### Crystals of space group R-3: band gaps

Below are the band gaps of 7 crystals of space group R-3. They were calculated with BLYP. The program was VASP. All structures had already been relaxed with PBEsol. This is a different method from the one used for the values. The column for mean atomic mass needs no calculation. It is taken from the chemical formula.

| crystal | mean atomic mass (u) | band gap (eV) |
|---|---|---|
| MnFeF6 | 28.1 | 0.000 |
| MnCoF6 | 28.5 | 0.000 |
| MnBO3 | 22.7 | 0.240 |
| TiMnF6 | 27.1 | 1.040 |
| MnNiF6 | 28.5 | 1.076 |
| NaBiO3 | 56.0 | 1.245 |
| MgTiO3 | 24.0 | 3.589 |

No clear link between the mean atomic mass and the band gap appears in this table. Consider the 3 crystals that contain oxygen. Their band gap has a mean of 1.691 eV. The other crystals have a mean band gap of 0.529 eV.